Films that contain tin: mean nearest-neighbour distance and density of states near the Fermi level

This update covers 12 films that contain tin, with the mean nearest-neighbour distance and density of states near the Fermi level of each calculated with LDA in GPAW.

| crystal | crystal structure | film | mean nearest-neighbour distance (Å) | DOS within 0.2 eV of the Fermi level (states/eV per atom) |
|---|---|---|---|---|
| LiMg2Sn(010) | Cm | 8.3 Å | 2.87 | 0.219 |
| AgAu2Sn(11-20) | P-6m2 | 8.3 Å | 2.74 | 0.303 |
| Si2Ge2SnC(100) | Imm2 | 5.6 Å | 2.08 | 0.312 |
| Pt4Si2GeSn(100) | – | 7 Å, Sn at the surface | 2.41 | 0.372 |
| AuSn(11-20) | NiAs type | 4.3 Å | 2.71 | 0.428 |
| CaSn(010) | Cmcm | 5.6 Å | 3.06 | 0.435 |
| Tl3SnPb2(11-20) | – | 10 Å, Sn at the surface | 3.22 | 0.442 |
| Cu3Sn(0001) | P6_3/mmc | 4.2 Å | 2.54 | 0.470 |
| AuSn2(001) | I4/mmm | 6.5 Å | 2.94 | 0.498 |
| RhSn(001) | P2_13 | 5.1 Å | 2.60 | 0.563 |
| Ti2Si2GeSn(010) | – | 8 Å, Sn at the surface | 2.54 | 0.656 |
| MnGaSn(100) | P4/nmm | 4.0 Å | 2.52 | 0.663 |

The density of states near the Fermi level ranges from 0.219 states/eV per atom for LiMg2Sn(010) up to 0.663 states/eV per atom for MnGaSn(100). Put side by side, the density of states near the Fermi level and mean nearest-neighbour distance values show no clear pattern.